## Calculated formation energy, band gap and volume per atom across crystals of space group R3m that contain sulfur

Calculations with AM05 in SIESTA 5.4.2 supply the formation energy, band gap and volume per atom of 18 crystals of space group R3m that contain sulfur, which the following table sets side by side. One column, the mean atomic mass, stands apart: the formula determines it, not the calculations. Band gaps from AM05 usually come out smaller than measured ones.

| crystal | formation energy (eV/atom) | band gap (eV) | mean atomic mass (u) | volume per atom (Å³) |
|---|---|---|---|---|
| Sr2SeSO2 | -1.7749 | 0.544 | 53.0 | 21.788 |
| Mg2SeSO2 | -1.1469 | 0.000 | 31.9 | 15.498 |
| Mg2Zn3S5 | -0.9212 | 2.495 | 40.5 | 21.181 |
| Mg3Zn4Se5S2 | -0.8743 | 1.675 | 56.7 | 23.682 |
| Mg3Cd4Se5S2 | -0.8615 | 1.083 | 70.1 | 26.931 |
| NaBiSeS | -0.7775 | 1.320 | 85.8 | 25.664 |
| Mg3Hg4Se5S2 | -0.6951 | 0.000 | 95.3 | 27.442 |
| AlCuS2 | -0.6397 | 0.000 | 38.7 | 18.542 |
| Zn3Cd2S5 | -0.6129 | 1.601 | 58.1 | 21.921 |
| ZnCdSeS | -0.5906 | 1.272 | 72.2 | 24.261 |
| Cd2SeS | -0.5846 | 0.802 | 84.0 | 27.128 |
| CsS3Cl | -0.4956 | 1.544 | 52.9 | 40.639 |
| Cd3Hg2Se3S2 | -0.4528 | 0.000 | 103.9 | 27.931 |
| CdHgSeS | -0.4237 | 0.000 | 106.0 | 27.672 |
| MnCdSeS | -0.3885 | 0.000 | 69.6 | 19.452 |
| HgS | -0.2823 | 0.000 | 116.3 | 26.017 |
| Cu3TeS3Cl | -0.1555 | 0.763 | 56.2 | 19.831 |
| Ga2CS | -0.0486 | 0.862 | 45.9 | 16.153 |

- The volume per atom ranges from 15.498 Å³ for Mg2SeSO2 up to 40.639 Å³ for CsS3Cl.
- Crystals with a larger volume per atom mostly have a higher mean atomic mass as well.
- With a volume per atom of 40.639 Å³, CsS3Cl outranks NaBiSeS at 25.664 Å³. Its mean atomic mass, however, comes out lower: 52.9 u for CsS3Cl against 85.8 u for NaBiSeS.